**Effective hole mass, band gap, density and effective electron mass of crystals of space group P1**

For 13 crystals of space group P1, the effective hole mass, band gap, density and effective electron mass were calculated with PBEsol, using VASP 6.6.1, and the results are collected in the following table.

```
crystal         hole mass (mₑ)  band gap (eV)  density (g/cm³)  electron mass (mₑ)
Zr2Hf2TeSe3S4             1.72          1.289              4.6                1.13
Y2Al3GaN6                 1.25          2.230              4.6                0.60
Mg4Si2GeSnO12             4.18          2.828              3.7                0.47
Al3GaB2N6                 0.65          4.415              4.0                0.42
ScInSiSnO7                2.82          2.825              4.8                0.40
Zn2Ag4Si2S5O3             1.21          0.930              4.9                0.26
Zn4SiGe3N8                0.61          2.248              5.8                0.22
AlGaIn2Te6                0.30          0.593              5.5                0.15
Mg5ZnHg2Te4S4             0.27          0.470              4.6                0.13
ScGa4In3N8                0.45          1.026              6.1                0.13
Al5Ga3In4As6P6            0.22          0.633              4.3                0.13
Zn12Te10SeS               0.21          1.129              5.6                0.09
AlGa3In4As4P4             0.10          0.528              4.8                0.05
```

The effective hole mass is largest for Mg4Si2GeSnO12, at 4.18 mₑ, and smallest for AlGa3In4As4P4, at 0.10 mₑ. In general, a larger effective electron mass goes together with a larger effective hole mass.

Not every pair follows this pattern. For Zr2Hf2TeSe3S4 the effective electron mass is 1.13 mₑ and for Mg4Si2GeSnO12 it is 0.47 mₑ, so Zr2Hf2TeSe3S4 has the larger effective electron mass, yet the effective hole mass of Zr2Hf2TeSe3S4, 1.72 mₑ, is smaller than the 4.18 mₑ of Mg4Si2GeSnO12. Likewise, Y2Al3GaN6 has a larger effective electron mass than ScInSiSnO7, 0.60 mₑ as opposed to 0.40 mₑ, but its effective hole mass of 1.25 mₑ is smaller than that of ScInSiSnO7, which is 2.82 mₑ. For the 3 crystals that contain oxygen, the effective hole mass averages 2.74 mₑ, against 0.58 mₑ for the other crystals.